Calculated band gap, shear modulus, elastic constant C13 and elastic constant C33 for crystals of space group P-4m2 that contain phosphorus

Below you'll find band gap, shear modulus, elastic constant C13 and elastic constant C33 for 9 crystals of space group P-4m2 that contain phosphorus. These are calculated values (PBE, run in VASP).

\begin{tabular}{lrrrr}
\hline
crystal & band gap (eV) & shear modulus (GPa) & C13 (GPa) & C33 (GPa) \\
\hline
AlBP2 & 0.7 & 75.71 & 68.54 & 231 \\
InBP2 & 0.1 & 55.17 & 61.76 & 192 \\
AlGa3P4 & 1.6 & 50.27 & 54.77 & 125 \\
Al4AsP3 & 1.4 & 45.25 & 58.03 & 119 \\
Al2SbP & 0.6 & 36.15 & 45.78 & 97 \\
Al3GaSb2P2 & 0.8 & 36.07 & 45.54 & 91 \\
Hg2PbP2 & 0.0 & 14.49 & 44.41 & 89 \\
In2SbP & 0.0 & 23.57 & 34.85 & 68 \\
InAuP2 & 0.0 & 22.79 & 47.46 & 53 \\
\hline
\end{tabular}

- There is a general tendency for the elastic constant C33 to be higher where the shear modulus is higher, with some exceptions.
- In2SbP and Hg2PbP2 go against it. The shear modulus of In2SbP is higher than that of Hg2PbP2 (23.57 GPa and 14.49 GPa), but the elastic constant C33 of In2SbP is lower: 68 GPa compared with 89 GPa.
- Split the table by whether the crystals contain antimony: the 3 that do average 85 GPa in elastic constant C33, the others 135 GPa.